Calculated outward shift of the neighbours and maximum shift of a host atom for tin vacancies in crystals that contain tin

The table lists the outward shift of the neighbours and maximum shift of a host atom of 12 tin vacancies in crystals that contain tin, calculated with PBEsol in VASP.

```
crystal    crystal structure                                      defect  mean outward shift of neighbours (Å)  max. shift of a host atom (Å)
TiPtSn          half-Heusler                Sn vacancy, cell of 23 atoms                                 -0.01                          0.022
AuSn               NiAs type                Sn vacancy, cell of 31 atoms                                  0.04                          0.114
MgSnN2                 P-6m2                Sn vacancy, cell of 31 atoms                                  0.10                          0.146
Ge2SnN4                 Imma                Sn vacancy, cell of 27 atoms                                  0.04                          0.154
SiSnC2                P6_3mc                Sn vacancy, cell of 31 atoms                                  0.07                          0.159
SnSiO4                  Cmmm                Sn vacancy, cell of 23 atoms                                  0.11                          0.355
ZnSnSb2                I-42d                Sn vacancy, cell of 31 atoms                                 -0.49                          0.498
SrInSn              P6_3/mmc                Sn vacancy, cell of 35 atoms                                 -0.38                          0.507
Si6GeSn                   Pm                Sn vacancy, cell of 31 atoms                                 -0.45                          0.587
Si3Ge5Sn2               Imm2                Sn vacancy, cell of 29 atoms                                 -0.47                          0.638
Si3GeSn2                  Cm  Sn vacancy (site 3 of 4), cell of 23 atoms                                 -0.36                          0.773
K2SnO3                  Pnma                Sn vacancy, cell of 23 atoms                                  0.52                          1.745
```

The Sn vacancy in K2SnO3 has the largest outward shift of the neighbours in the table, 0.52 Å, and the Sn vacancy in ZnSnSb2 the smallest, -0.49 Å. Sorting by maximum shift of a host atom does not bring the outward shift of the neighbours into any recognisable order for this set. Splitting the table, the 4 crystals that contain germanium give a mean outward shift of the neighbours of -0.31 Å and the remaining ones 0.00 Å.